**Calculated minimum direct gaps for crystals that contain sulfur**

This file holds minimum direct gaps for 10 crystals that contain sulfur. The values come from MS2 calculations run in GPAW. The crystal structures were relaxed with rev-vdW-DF2 before these calculations. Unlike the other values, the mean atomic mass does not come from the calculations. It is fixed by the formula.

| crystal | structure | minimum direct gap (eV) | mean atomic mass (u) |
|---|---|---|---|
| NiPS3 | C2/m | 1.88 | 37.17 |
| GeS | wurtzite | 1.48 | 52.34 |
| GeS | Pnma | 1.34 | 52.34 |
| Ge2SeS | P2_1/m | 1.23 | 64.07 |
| PtS2 | CdI2 type | 0.95 | 86.40 |
| ScGe2SbS5 | P3m1 | 0.90 | 52.48 |
| TiSn2S6 | C2/m | 0.84 | 53.07 |
| Sn4TeSeS2 | Pm | 0.72 | 93.19 |
| Hf2TiS6 | C2/m | 0.67 | 66.36 |
| Pb4TeSe2S | Pm | 0.30 | 143.30 |

In most cases, the mean atomic mass is lower where the minimum direct gap is larger. This is a tendency, not a rule. Compare Ge2SeS and ScGe2SbS5. Ge2SeS has the larger minimum direct gap, 1.23 eV against 0.90 eV. But its mean atomic mass is higher, 64.07 u against 52.48 u. The 3 crystals that contain selenium have a mean minimum direct gap of 0.75 eV. The others have a mean of 1.15 eV. NiPS3 has the largest minimum direct gap in the table, 1.88 eV. Pb4TeSe2S has the smallest minimum direct gap, 0.30 eV.